# Films that contain zirconium: density of states near the Fermi level and work function

The table below lists the density of states near the Fermi level and work function of 11 films that contain zirconium, calculated with r2SCAN+SOC in the unnamed code. The structures themselves were relaxed with PBEsol, not with the method used for the values.

| crystal | crystal structure | film | DOS within 0.2 eV of the Fermi level (states/eV per atom) | work function (eV) |
|---|---|---|---|---|
| Zr3Hf2C5(110) | – | 8 Å, Hf at the surface | 0.408 | 3.717 |
| ZrHf2C3(10-10) | P-3m1 | 8.5 Å | 0.603 | 3.926 |
| ZrTa2Si3C6(11-20) | – | 10 Å, Zr at the surface | 0.281 | 2.920 |
| ZrC(110) | – | 8 Å, Zr at the surface | 0.392 | 3.482 |
| ZrHfCu(100) | I4mm | 7.9 Å | 0.939 | 3.658 |
| ZrTaCu(100) | I4mm | 7.2 Å | 0.975 | 3.808 |
| ZrPtGe2(010) | Pmn2_1 | 6.2 Å | 0.528 | 3.942 |
| Zr4HfSe10(0001) | R-3m | 15.0 Å | 0.165 | 4.884 |
| ZrWC2(11-20) | P-6m2 | 4.6 Å | 0.678 | 3.857 |
| ZrTiSi2(100) | Pmn2_1 | 9.2 Å | 0.470 | 3.657 |
| Zr3Hf2N5(100) | C2/m | 4.6 Å | 0.198 | 3.939 |

In this table, work function and density of states near the Fermi level show no clear relation. ZrTaCu(100) has the highest density of states near the Fermi level, 0.975 states/eV per atom, and Zr4HfSe10(0001) the lowest, 0.165 states/eV per atom. With 3.658 eV and 3.657 eV, ZrHfCu(100) and ZrTiSi2(100) are close in work function, yet their density of states near the Fermi level is quite different, 0.939 states/eV per atom and 0.470 states/eV per atom.